We calculated electron affinity, minimum direct gap, ionisation energy and mean nearest-neighbour distance for 10 films that contain zinc. The method was PBE, and the program was Quantum ESPRESSO 7.5.

```
crystal           crystal structure    film  electron affinity (eV)  minimum direct gap (eV)  ionisation energy (eV)  mean nearest-neighbour distance (Å)
Zn3CdO4(11-20)                 P3m1   5.0 Å                    4.60                    1.304                    5.91                                1.949
ZnS(11-20)                 wurtzite   7.7 Å                    3.60                    2.644                    6.24                                2.294
ZnCdHgTe3(010)                   Cm   6.9 Å                    3.94                    1.216                    5.15                                2.712
Mg2ZnCdO4(11-20)                R3m   4.7 Å                    4.08                    1.209                    5.28                                1.958
Na2ZnGeO4(010)                 C2/m   7.6 Å                    2.99                    1.454                    4.32                                1.994
MgZnO2(110)                  P4/mmm   8.6 Å                    3.39                    2.492                    4.61                                2.135
ZnSiO3(100)                    C2/m  11.8 Å                    4.96                    1.383                    6.32                                1.823
ZnSnO3(0001)                    R-3  14.3 Å                    5.14                    1.741                    6.87                                2.016
ZnCdO2(010)                      Cm   6.8 Å                    4.90                    0.870                    5.77                                1.991
Mg2ZnO3(001)                   Immm  13.6 Å                    2.96                    1.445                    4.41                                2.077
```

- The electron affinity ranges from 2.96 eV for Mg2ZnO3(001) to 5.14 eV for ZnSnO3(0001).
- Where the electron affinity is larger, the ionisation energy is usually higher too.
- Mg2ZnCdO4(11-20) and ZnS(11-20) go against the tendency. The electron affinity is larger for Mg2ZnCdO4(11-20), at 4.08 eV against 3.60 eV. Its ionisation energy is still lower, at 5.28 eV against 6.24 eV.
- The 3 crystals that contain magnesium have a mean electron affinity of 3.48 eV. The others average 4.30 eV.